The table below gives the surface energy, minimum direct gap and ionisation energy of 17 films that contain silicon, calculated with r2SCAN in GPAW 26.7.0.

<table>
<tr><th>crystal</th><th>crystal structure</th><th>film</th><th>surface energy (J/m²)</th><th>minimum direct gap (eV)</th><th>ionisation energy (eV)</th></tr>
<tr><td>TiSiC2(11-20)</td><td>P3m1</td><td>8.1 Å</td><td>2.0</td><td>1.228</td><td>4.41</td></tr>
<tr><td>Si2N2O(110)</td><td>Cmc2_1</td><td>9.4 Å</td><td>2.0</td><td>4.476</td><td>6.90</td></tr>
<tr><td>HfSiC2(11-20)</td><td>R3m</td><td>5.0 Å</td><td>1.9</td><td>0.224</td><td>3.77</td></tr>
<tr><td>NbSiC2(11-20)</td><td>R3m</td><td>6.4 Å</td><td>1.8</td><td>0.358</td><td>4.18</td></tr>
<tr><td>SiGeO4(010)</td><td>Pc</td><td>21.2 Å</td><td>1.7</td><td>3.633</td><td>8.35</td></tr>
<tr><td>SiO2(100)</td><td>rutile</td><td>6.3 Å</td><td>1.3</td><td>5.652</td><td>9.12</td></tr>
<tr><td>Si2GeSnC2(100)</td><td>I-4m2</td><td>3.5 Å</td><td>0.9</td><td>0.504</td><td>4.08</td></tr>
<tr><td>BeSiAs2(110)</td><td>I-42d</td><td>3.8 Å</td><td>0.8</td><td>1.696</td><td>5.85</td></tr>
<tr><td>AlSiP3(001)</td><td>Pnma</td><td>12.1 Å</td><td>0.7</td><td>0.888</td><td>5.33</td></tr>
<tr><td>MgSiAs2(110)</td><td>I-42d</td><td>4.2 Å</td><td>0.6</td><td>1.534</td><td>5.64</td></tr>
<tr><td>SnSiO4(100)</td><td>P-42_1m</td><td>4.5 Å</td><td>0.6</td><td>3.423</td><td>8.32</td></tr>
<tr><td>Ca2Si(111)</td><td>antifluorite</td><td>12.4 Å</td><td>0.5</td><td>0.983</td><td>2.90</td></tr>
<tr><td>CdSiTeC(11-20)</td><td>R3m</td><td>3.9 Å</td><td>0.4</td><td>1.724</td><td>5.51</td></tr>
<tr><td>CdSiSbN(11-20)</td><td>P3m1</td><td>9.8 Å</td><td>0.4</td><td>0.976</td><td>4.90</td></tr>
<tr><td>Ba2Si(111)</td><td>antifluorite</td><td>18.5 Å</td><td>0.3</td><td>0.348</td><td>1.93</td></tr>
<tr><td>Rb2SiF6(110)</td><td>Fm-3m</td><td>9.1 Å</td><td>0.2</td><td>7.610</td><td>8.49</td></tr>
<tr><td>Cs2SiF6(110)</td><td>Fm-3m</td><td>12.5 Å</td><td>0.2</td><td>7.466</td><td>8.16</td></tr>
</table>

In terms of minimum direct gap, Rb2SiF6(110) (7.610 eV) and HfSiC2(11-20) (0.224 eV) mark the two ends of the range. The minimum direct gap and the ionisation energy broadly rise together: entries whose minimum direct gap is larger mostly have an ionisation energy that is higher too. Ca2Si(111) and NbSiC2(11-20) illustrate an exception: the minimum direct gap of Ca2Si(111) (0.983 eV) is larger than that of NbSiC2(11-20) (0.358 eV), but the ionisation energy of Ca2Si(111) (2.90 eV) is lower than that of NbSiC2(11-20) (4.18 eV). Averaged over the 5 crystals that contain carbon, the minimum direct gap is 0.808 eV. For the remaining crystals the average is 3.224 eV.